Refractive index at 589 nm and median optical transition energy of crystals that contain magnesium: calculated values

The table below gives the refractive index at 589 nm and median optical transition energy of 7 crystals that contain magnesium, calculated with LAK in VASP.

| crystal | structure | refractive index at 589 nm | median optical transition energy (eV) |
|---|---|---|---|
| MgO | rock salt | 1.7 | 12.811 |
| MgSiO3 | Cmcm | 1.7 | 14.768 |
| Mg4SeO3 | Pm-3m | 2.0 | 9.287 |
| Mg2PN3 | Cmc2_1 | 2.0 | 10.291 |
| Mg4Se3O | Pm-3m | 2.4 | 7.191 |
| MgSe | rock salt | 2.5 | 6.680 |
| MgGeP2 | I-42d | 3.2 | 5.048 |

The refractive index at 589 nm and the median optical transition energy tend to move in opposite directions: crystals with a higher refractive index at 589 nm mostly show a lower median optical transition energy. The mean median optical transition energy is 11.014 eV for the 4 crystals that contain oxygen, against 7.340 eV for the rest. At 14.768 eV, the median optical transition energy of MgSiO3 is the highest in the table. That of MgGeP2, at 5.048 eV, is the lowest.